Single layers: mean nearest-neighbour distance, energy above the bulk and minimum direct gap

Below are mean nearest-neighbour distance, energy above the bulk and minimum direct gap for 11 single layers. They come from calculations with LDA, carried out in SIESTA 5.4.2.

```
crystal      mean nearest-neighbour distance (Å)  energy above the bulk (J/m²)  minimum direct gap (eV)
Cu2WS4                                      2.24                          0.33                    1.993
CdSn5O6                                     2.18                          0.56                    1.754
PtSnS4                                      2.41                          0.32                    1.670
WMoSe4                                      2.53                          0.30                    1.620
In4Te2SeS                                   2.65                          0.20                    1.504
GaIn3Te2Se2                                 2.63                          0.20                    1.330
Ta2PdBr3N3                                  2.12                          0.31                    0.928
HfPtTe2Se2                                  2.60                          0.38                    0.661
ZrSeS2                                      2.41                          0.22                    0.649
GeSb2Te2S2                                  2.78                          0.36                    0.361
ZrHfSe4                                     2.65                          0.32                    0.354
```

In this table I see no clear relation between energy above the bulk and mean nearest-neighbour distance. The mean energy above the bulk is 0.27 J/m² for the 6 crystals that contain selenium and 0.38 J/m² for the rest.